Calculations with PBEsol in the unnamed plane-wave code gave the mean nearest-neighbour distance, formation energy and band gap of 13 crystals of space group C2/c that contain oxygen, which are collected in this table.

```json
[
  {"crystal": "CaMgSi2O6", "mean nearest-neighbour distance (Å)": 1.734, "formation energy (eV/atom)": -3.01, "band gap (eV)": 5.1},
  {"crystal": "LaTaO4", "mean nearest-neighbour distance (Å)": 1.985, "formation energy (eV/atom)": -3.29, "band gap (eV)": 4.0},
  {"crystal": "NaNbO3", "mean nearest-neighbour distance (Å)": 1.998, "formation energy (eV/atom)": -2.51, "band gap (eV)": 3.7},
  {"crystal": "LiNbO3", "mean nearest-neighbour distance (Å)": 1.941, "formation energy (eV/atom)": -2.59, "band gap (eV)": 3.6},
  {"crystal": "CaCdSi2O6", "mean nearest-neighbour distance (Å)": 1.747, "formation energy (eV/atom)": -2.62, "band gap (eV)": 3.5},
  {"crystal": "Ta2O5", "mean nearest-neighbour distance (Å)": 1.893, "formation energy (eV/atom)": -2.89, "band gap (eV)": 3.2},
  {"crystal": "CaO2", "mean nearest-neighbour distance (Å)": 1.778, "formation energy (eV/atom)": -2.06, "band gap (eV)": 3.1},
  {"crystal": "Nb2O5", "mean nearest-neighbour distance (Å)": 1.860, "formation energy (eV/atom)": -2.71, "band gap (eV)": 2.6},
  {"crystal": "MgZnO2", "mean nearest-neighbour distance (Å)": 2.108, "formation energy (eV/atom)": -2.07, "band gap (eV)": 2.2},
  {"crystal": "KAgSiO3", "mean nearest-neighbour distance (Å)": 1.885, "formation energy (eV/atom)": -1.82, "band gap (eV)": 1.6},
  {"crystal": "V2O5", "mean nearest-neighbour distance (Å)": 1.695, "formation energy (eV/atom)": -2.30, "band gap (eV)": 1.3},
  {"crystal": "LiMn2O3", "mean nearest-neighbour distance (Å)": 1.989, "formation energy (eV/atom)": -1.64, "band gap (eV)": 0.0},
  {"crystal": "AuO", "mean nearest-neighbour distance (Å)": 2.010, "formation energy (eV/atom)": -0.07, "band gap (eV)": 0.0}
]
```

Where the formation energy was higher, the band gap was usually smaller. One counterexample was NaNbO3, whose formation energy of −2.51 eV/atom was higher than that of Ta2O5, at −2.89 eV/atom. Its band gap, 3.7 eV, was nevertheless larger than the 3.2 eV found for Ta2O5. The series V2O5 1.3 eV, Nb2O5 2.6 eV, Ta2O5 3.2 eV differed in one element only, taken from successive rows of one group. Each step down gave a higher band gap. A mean band gap of 3.9 eV was found for the 3 crystals that contain calcium, compared with 2.2 eV for the remaining ones.